Table of density of states near the Fermi level, change in volume per atom and distance to the site's neighbours for point defects in crystals that contain silicon

Calculations with PBE in Quantum ESPRESSO 7.5 give the density of states near the Fermi level, change in volume per atom and distance to the site's neighbours of 8 point defects in crystals that contain silicon. The table collects the results.

\begin{tabular}{lrrrrr}
\hline
crystal & crystal structure & defect & DOS within 0.4 eV of the Fermi level (states/eV per atom) & change in volume (\%) & mean distance to neighbours (Å) \\
\hline
Ti2Si3Ge & C2 & 16.7\% As & 0.331 & 1.51 & 2.752 \\
Co2Ni3Si10 & Immm & Pt-doped, cell of 30 atoms & 0.193 & 2.51 & 2.477 \\
PdPtSi2 & Cc & 12.5\% Ga & 0.251 & 0.68 & 2.658 \\
NiSi2 & fluorite & 12.5\% Cu & 0.307 & 1.61 & 2.412 \\
MoSiC2 & P-4m2 & 25\% B & 0.592 & 3.67 & 2.082 \\
ZnSiSb2 & P3m1 & 25\% Ga & 0.219 & 0.28 & 2.707 \\
PtIrSiGe & Pm & 25\% Al & 0.235 & 0.67 & 2.660 \\
TiSiGe & F222 & 12.5\% Nb & 0.338 & 0.30 & 2.759 \\
\hline
\end{tabular}

An inverse trend is visible. Crystals with a larger change in volume per atom mostly show a smaller distance to the site's neighbours. Not every pair follows this. Ti2Si3Ge with 16.7% As has a change in volume per atom of 1.51 %, and PtIrSiGe with 25% Al one of 0.67 %. The distance to the site's neighbours of Ti2Si3Ge with 16.7% As is larger, however, at 2.752 Å compared with 2.660 Å. The change in volume per atom spans a range from 0.28 % for ZnSiSb2 with 25% Ga to 3.67 % for MoSiC2 with 25% B.